Crystals that contain sulfur: calculated density of states near the Fermi level and density

Below are density of states near the Fermi level and density of 9 crystals that contain sulfur. They come from PBEsol calculations run in VASP 6.6.1.

```json
[
  {"crystal": "HfS", "structure": "WC type", "DOS within 0.2 eV of the Fermi level (states/eV per atom)": 0.1, "density (g/cm³)": 10.5},
  {"crystal": "ZnHgSO", "structure": "P3m1", "DOS within 0.2 eV of the Fermi level (states/eV per atom)": 0.2, "density (g/cm³)": 7.3},
  {"crystal": "Pb2TeS", "structure": "Imma", "DOS within 0.2 eV of the Fermi level (states/eV per atom)": 0.2, "density (g/cm³)": 8.3},
  {"crystal": "GaCuSO", "structure": "P3m1", "DOS within 0.2 eV of the Fermi level (states/eV per atom)": 0.3, "density (g/cm³)": 5.1},
  {"crystal": "CdAu2GeS4", "structure": "Amm2", "DOS within 0.2 eV of the Fermi level (states/eV per atom)": 0.3, "density (g/cm³)": 6.6},
  {"crystal": "InAgSO", "structure": "P3m1", "DOS within 0.2 eV of the Fermi level (states/eV per atom)": 0.4, "density (g/cm³)": 5.9},
  {"crystal": "Cd2Cu2SeS3", "structure": "Cm", "DOS within 0.2 eV of the Fermi level (states/eV per atom)": 0.5, "density (g/cm³)": 5.1},
  {"crystal": "La2VMnS6", "structure": "Fm-3m", "DOS within 0.2 eV of the Fermi level (states/eV per atom)": 0.6, "density (g/cm³)": 5.0},
  {"crystal": "NbVS4", "structure": "Cmmm", "DOS within 0.2 eV of the Fermi level (states/eV per atom)": 0.6, "density (g/cm³)": 4.1}
]
```

For the density, NbVS4 marks the low end of the table and HfS the high end. The density and the density of states near the Fermi level tend to move in opposite directions. InAgSO and GaCuSO go against the tendency. The density is higher for InAgSO, at 5.9 g/cm³ against 5.1 g/cm³. Its density of states near the Fermi level is still higher, at 0.4 states/eV per atom against 0.3 states/eV per atom.